# Calculated change in volume per atom, distance to the site's neighbours and substitution energy for germanium-doped crystals

Using PBEsol in CP2K, the change in volume per atom, distance to the site's neighbours and substitution energy were calculated for 6 germanium-doped crystals, and the results are tabulated below.

| crystal | crystal structure | defect | change in volume (%) | mean distance to neighbours (Å) | substitution energy (eV) |
|---|---|---|---|---|---|
| Ti2SnC | P6_3/mmc | Ge-doped, +1.6% biaxial strain in the (0001) plane, cell of 32 atoms | −0.819 | 3.047 | −0.2 |
| CaLi2SiO4 | I-42m | Ge-doped, cell of 32 atoms | 1.658 | 1.778 | 3.7 |
| Ti5Si3 | P6_3/mcm | Ge-doped, cell of 32 atoms | 0.447 | 2.733 | 0.3 |
| AlIn3P4 | P-43m | Ge-doped, cell of 32 atoms | 0.946 | 2.465 | 1.9 |
| CaSb2 | Cmcm | Ge-doped, cell of 24 atoms | −1.010 | 3.069 | 0.3 |
| GaAl3N4 | P3m1 | Ge-doped, cell of 32 atoms | 1.261 | 1.977 | 2.7 |

On the whole, the distance to the site's neighbours falls as the substitution energy rises. Ge-doped CaSb2 and Ge-doped Ti2SnC run against this: Ge-doped CaSb2 has the higher substitution energy (0.3 eV against −0.2 eV), yet its distance to the site's neighbours is larger, 3.069 Å against 3.047 Å. Ge-doped CaLi2SiO4 has the highest substitution energy (3.7 eV), while Ge-doped Ti2SnC has the lowest substitution energy (−0.2 eV). Only neutral defects are considered, with atoms exchanged with the pure elements.